### Calculated values for crystals of space group C2/c that contain oxygen: effective electron masses

Here we turn to 9 crystals of space group C2/c that contain oxygen. Their effective electron masses, as listed in the table, come from calculations with mBJ performed in VASP. Geometries were taken from an earlier relaxation with r2SCAN. Strictly speaking, the mean atomic mass is not an outcome of the calculations but a consequence of the composition given by the formula.

<table>
<tr><th>crystal</th><th>mean atomic mass (u)</th><th>electron mass (mₑ)</th></tr>
<tr><td>NaAlSi2O6</td><td>20.2</td><td>0.489</td></tr>
<tr><td>Al2Ge2O7</td><td>28.3</td><td>0.478</td></tr>
<tr><td>Ga2Ge2O7</td><td>36.1</td><td>0.403</td></tr>
<tr><td>Sc2Ge2O7</td><td>31.6</td><td>3.229</td></tr>
<tr><td>Cu2PbO2</td><td>73.3</td><td>0.452</td></tr>
<tr><td>LuYSi2O7</td><td>39.3</td><td>2.078</td></tr>
<tr><td>LuAlSi2O7</td><td>33.6</td><td>0.500</td></tr>
<tr><td>Y2Ge2O7</td><td>39.6</td><td>0.601</td></tr>
<tr><td>SiO2</td><td>20.0</td><td>0.568</td></tr>
</table>

Ordering the crystals by mean atomic mass does not bring any clear order into their values of effective electron mass. Consider LuYSi2O7 and Y2Ge2O7. Their mean atomic mass is practically the same, 39.3 u against 39.6 u, but their effective electron mass is not, at 2.078 mₑ against 0.601 mₑ. No crystal in the table exceeds Sc2Ge2O7 in effective electron mass (3.229 mₑ), and none falls below Ga2Ge2O7 (0.403 mₑ).